Point defects in crystals that contain hafnium: change in volume per atom and distance to the site's neighbours

For 8 point defects in crystals that contain hafnium, the change in volume per atom and distance to the site's neighbours were calculated with VASP at the PBE+D3(BJ) level and are given in the table.

```json
[
  {"crystal": "Hf4TiSe10", "crystal structure": "C2/m", "defect": "25% Bi", "change in volume (%)": 3.23, "mean distance to neighbours (Å)": 2.89},
  {"crystal": "ZrHfSe3S", "crystal structure": "P3m1", "defect": "Te-doped, cell of 24 atoms", "change in volume (%)": 1.44, "mean distance to neighbours (Å)": 2.86},
  {"crystal": "HfSe2", "crystal structure": "CdI2 type", "defect": "12.5% Br, −0.75% biaxial strain in the (0001) plane", "change in volume (%)": 1.04, "mean distance to neighbours (Å)": 2.77},
  {"crystal": "HfTeS", "crystal structure": "P-6m2", "defect": "Cl-doped, cell of 24 atoms", "change in volume (%)": 0.88, "mean distance to neighbours (Å)": 2.75},
  {"crystal": "ZrHf3Se4S4", "crystal structure": "P3m1", "defect": "Cl-doped, cell of 36 atoms", "change in volume (%)": -0.11, "mean distance to neighbours (Å)": 2.68},
  {"crystal": "ZrHfSe3S3", "crystal structure": "Pm", "defect": "O-doped, cell of 32 atoms", "change in volume (%)": -0.37, "mean distance to neighbours (Å)": 2.46},
  {"crystal": "HfSeS", "crystal structure": "P3m1", "defect": "20% As", "change in volume (%)": -1.84, "mean distance to neighbours (Å)": 2.79},
  {"crystal": "HfS2", "crystal structure": "CdI2 type", "defect": "16.7% N, +3% biaxial strain in the (0001) plane", "change in volume (%)": -5.71, "mean distance to neighbours (Å)": 2.05}
]
```

The largest distance to the site's neighbours in the table is that of Hf4TiSe10 with 25% Bi, 2.89 Å, and the smallest is that of HfS2 with 16.7% N, 2.05 Å. A larger distance to the site's neighbours usually goes together with a larger change in volume per atom in this table. One exception is HfSeS with 20% As. Its distance to the site's neighbours is larger than that of Cl-doped HfTeS (2.79 Å against 2.75 Å), but its change in volume per atom, -1.84 %, is smaller than that of Cl-doped HfTeS, 0.88 %.